The table lists maximum shift of a host atom and gap between filled and empty levels for 10 point defects in crystals that contain selenium, calculated with PBE+D3(BJ) in VASP 6.6.1.

```
crystal      crystal structure                                                                      defect  max. shift of a host atom (Å)  gap between filled and empty levels (eV)
W5Se4S6                     Cm                            Se-on-S antisite (site 4 of 6), cell of 30 atoms                            0.0                                       0.9
ZrHf2Se2S4                C2/m                                          S-on-Se antisite, cell of 27 atoms                            0.0                                       0.6
HfSeS                       Pm                            Se-on-S antisite (site 3 of 4), cell of 24 atoms                            0.0                                       0.2
Mo2TeSe3                  P3m1                                                Te vacancy, cell of 23 atoms                            0.1                                       0.2
BiSb3Te3Se3                R3m                                  Se vacancy (site 3 of 3), cell of 29 atoms                            0.5                                       0.1
Sb2Se3                    R-3m                                         Se-on-Sb antisite, cell of 35 atoms                            0.1                                       0.0
Sb4Te3Se3                  P-1                                            H interstitial, cell of 31 atoms                            0.3                                       0.0
Sb6Te8Se                    Cm                                  Sb vacancy (site 4 of 6), cell of 29 atoms                            0.2                                       0.0
WSe2                  P6_3/mmc  F interstitial, +2.4% biaxial strain in the (0001) plane, cell of 25 atoms                            1.0                                       0.0
Sb4Te5Se                  C2/m                                           Sb interstitial, cell of 31 atoms                            2.5                                       0.0
```

Mean maximum shift of a host atom: 0.0 Å for the 3 crystals that contain sulfur, 0.7 Å for the remaining ones. Sorting by maximum shift of a host atom roughly reverses the order by gap between filled and empty levels, with smaller gaps between filled and empty levels mostly among crystals of larger maximum shift of a host atom. The tendency fails for the Se vacancy in BiSb3Te3Se3 compared with the Se-on-Sb antisite in Sb2Se3. Its maximum shift of a host atom is larger (0.5 Å against 0.1 Å), but its gap between filled and empty levels is larger (0.1 eV against 0.0 eV).